# The band gaps of crystals with the fluorite structure

We calculate the band gaps of 13 crystals with the fluorite structure with HSE06 in VASP, and the following table reports the results. A relaxation with PBEsol precedes these calculations and fixes the crystal structures. The calculations do not produce the mean atomic mass. We obtain it from the formula.

```
crystal  band gap (eV)  mean atomic mass (u)
SrCl2            6.747                 52.84
PbF2             5.753                 81.73
SnO2             1.541                 50.24
NiCu2            0.000                 61.93
SrH2             1.705                 29.88
BaO2             0.000                 56.44
HfO2             5.503                 70.16
SrBr2            5.450                 82.48
SrI2             3.991                113.81
PbCl2            4.364                 92.70
ZrO2             5.074                 41.07
BaF2             8.910                 58.44
HgF2             2.876                 79.53
```

The data reveal no systematic link between the band gap and the mean atomic mass.